# On the change in volume per atom and distance to the site's neighbours of point defects in crystals that contain gallium

The following table gives the calculated change in volume per atom and distance to the site's neighbours of 11 point defects in crystals that contain gallium. The calculations were carried out with PBEsol in VASP.

```
crystal       crystal structure                                             defect  change in volume (%)  mean distance to neighbours (Å)
GaInSb2                    P3m1                                           5.56% Te                   1.1                            2.848
Ga4SbAs3                    R3m                         Te-doped, cell of 32 atoms                   2.6                            2.709
Al3Ga3Sb4As2                 Cm                                           12.5% Sn                   0.0                            2.602
GaSb                     Cmc2_1  6.25% Sn, −1% biaxial strain in the (10-10) plane                  -0.2                            2.594
GaIn3P4                    Amm2                                           16.7% Sn                   1.4                            2.560
AlGaInSb3                  P3m1                         As-doped, cell of 24 atoms                  -1.8                            2.542
AlGaAsN                    P3m1                         Sb-doped, cell of 36 atoms                   1.6                            2.541
Ga2InP3                    P3m1                         Ti-doped, cell of 24 atoms                   0.8                            2.414
AlGaIn2As4                  I-4                         Si-doped, cell of 32 atoms                   0.5                            2.407
GaInN2                     P3m1                          P-doped, cell of 36 atoms                   3.2                            2.282
GaBAsP                      R3m                         Ge-doped, cell of 28 atoms                  -0.8                            2.242
```

At one end of the range lies GaInSb2 with 5.56% Te, with a distance to the site's neighbours of 2.848 Å, and at the other end lies Ge-doped GaBAsP, with a distance to the site's neighbours of 2.242 Å. When the entries are compared, no systematic connection is found between the distance to the site's neighbours and the change in volume per atom. A nearly equal distance to the site's neighbours is found for As-doped AlGaInSb3 (2.542 Å) and Sb-doped AlGaAsN (2.541 Å), whereas the change in volume per atom is -1.8 % for the former and 1.6 % for the latter.